In the following table you will find 17 point defects in crystals that contain antimony together with their change in volume per atom and density of states near the Fermi level. All of these numbers were calculated with PBE in VASP.

```json
[
  {"crystal": "CrSb2", "crystal structure": "I4/mcm", "defect": "Sn-doped, cell of 24 atoms", "change in volume (%)": -0.5, "DOS within 0.4 eV of the Fermi level (states/eV per atom)": 0.7},
  {"crystal": "Zr10Al3Sb3", "crystal structure": "P-62m", "defect": "Ga-doped, cell of 32 atoms", "change in volume (%)": -0.2, "DOS within 0.4 eV of the Fermi level (states/eV per atom)": 0.7},
  {"crystal": "Hf5Sb4", "crystal structure": "P6_3/mcm", "defect": "Ta-doped, cell of 36 atoms", "change in volume (%)": -0.4, "DOS within 0.4 eV of the Fermi level (states/eV per atom)": 0.6},
  {"crystal": "Ta3Sb", "crystal structure": "Pm-3n", "defect": "Sn-doped, cell of 32 atoms", "change in volume (%)": 0.1, "DOS within 0.4 eV of the Fermi level (states/eV per atom)": 0.5},
  {"crystal": "AlIn3Sb3As", "crystal structure": "Pmmm", "defect": "5.56% Cd", "change in volume (%)": -0.1, "DOS within 0.4 eV of the Fermi level (states/eV per atom)": 0.5},
  {"crystal": "ZrTiAl2Sb2", "crystal structure": "F222", "defect": "25% As", "change in volume (%)": -3.5, "DOS within 0.4 eV of the Fermi level (states/eV per atom)": 0.5},
  {"crystal": "SrHfSb4", "crystal structure": "Aem2", "defect": "Sc-doped, cell of 24 atoms", "change in volume (%)": 0.5, "DOS within 0.4 eV of the Fermi level (states/eV per atom)": 0.5},
  {"crystal": "In2SbAs", "crystal structure": "P4mm", "defect": "Ge-doped, cell of 32 atoms", "change in volume (%)": -0.3, "DOS within 0.4 eV of the Fermi level (states/eV per atom)": 0.4},
  {"crystal": "Cu2BiSb", "crystal structure": "P-6m2", "defect": "12.5% Cd, −2% biaxial strain in the (0001) plane", "change in volume (%)": -1.0, "DOS within 0.4 eV of the Fermi level (states/eV per atom)": 0.4},
  {"crystal": "Cu2Sb", "crystal structure": "P4/nmm", "defect": "Fe-doped, cell of 24 atoms", "change in volume (%)": -0.2, "DOS within 0.4 eV of the Fermi level (states/eV per atom)": 0.4},
  {"crystal": "Cu8SbAs3", "crystal structure": "Amm2", "defect": "P-doped, cell of 24 atoms", "change in volume (%)": -0.9, "DOS within 0.4 eV of the Fermi level (states/eV per atom)": 0.3},
  {"crystal": "MgAgSb", "crystal structure": "P4/nmm", "defect": "Bi-doped, cell of 24 atoms", "change in volume (%)": 0.8, "DOS within 0.4 eV of the Fermi level (states/eV per atom)": 0.3},
  {"crystal": "Ga4Sb3As", "crystal structure": "R3m", "defect": "25% Si", "change in volume (%)": 0.9, "DOS within 0.4 eV of the Fermi level (states/eV per atom)": 0.3},
  {"crystal": "Sb", "crystal structure": "C2/m", "defect": "3.12% Sn, −1% biaxial strain in the (10-10) plane", "change in volume (%)": -0.5, "DOS within 0.4 eV of the Fermi level (states/eV per atom)": 0.2},
  {"crystal": "In4SbP2N", "crystal structure": "Pmm2", "defect": "6.25% Sn", "change in volume (%)": 0.3, "DOS within 0.4 eV of the Fermi level (states/eV per atom)": 0.2},
  {"crystal": "AlGa3Sb3As", "crystal structure": "P3m1", "defect": "8.33% Se", "change in volume (%)": -0.6, "DOS within 0.4 eV of the Fermi level (states/eV per atom)": 0.1},
  {"crystal": "In2SbP", "crystal structure": "R3m", "defect": "As-doped, cell of 28 atoms", "change in volume (%)": 0.8, "DOS within 0.4 eV of the Fermi level (states/eV per atom)": 0.1}
]
```

Knowing the change in volume per atom of a crystal in this table tells me little about its density of states near the Fermi level. Averaged over the 4 crystals that contain aluminium, the change in volume per atom is -1.1 %, compared with 0.0 % for the remaining crystals. Of all the crystals here, Ga4Sb3As with 25% Si has the largest change in volume per atom (0.9 %), while ZrTiAl2Sb2 with 25% As has the smallest (-3.5 %).